Listed are 12 films that contain gallium with their minimum direct gap and electron affinity, all calculated with WC as implemented in SIESTA. Structures used here come from an earlier relaxation with PBEsol.

```
crystal,crystal structure,film,minimum direct gap (eV),electron affinity (eV)
Al4GaAs2P3(11-20),R3m,5.9 Å,0.273,5.1
Ga2InN3(100),Cmc2_1,5.0 Å,1.214,4.7
GaCuTe2(110),I-42d,6.4 Å,0.544,4.6
GaInN2(11-20),P3m1,8.4 Å,0.807,4.5
GaIn4As5(11-20),R3m,6.4 Å,0.695,4.5
GaIn2SbAs2(11-20),P3m1,6.5 Å,0.539,4.5
GaN(110),zinc blende,14.6 Å,1.637,4.1
AlGa2P2N(11-20),P3m1,7.3 Å,1.410,4.0
AlGaSbAs(11-20),P3m1,8.4 Å,1.290,3.8
Ga3AlAs4(11-20),P3m1,4.0 Å,1.877,3.7
GaAlAs2(11-20),P3m1,4.0 Å,1.954,3.6
Ga5As4P(11-20),R3m,4.0 Å,1.911,3.6
```

Where the minimum direct gap is larger, the electron affinity is mostly smaller. Ga2InN3(100) and GaIn2SbAs2(11-20) go against this tendency: Ga2InN3(100) has the larger minimum direct gap (1.214 eV against 0.539 eV), yet its electron affinity is larger (4.7 eV against 4.5 eV). The 4 crystals that contain indium have a mean minimum direct gap of 0.814 eV, the others one of 1.362 eV. The minimum direct gap ranges from 0.273 eV for Al4GaAs2P3(11-20) to 1.954 eV for GaAlAs2(11-20).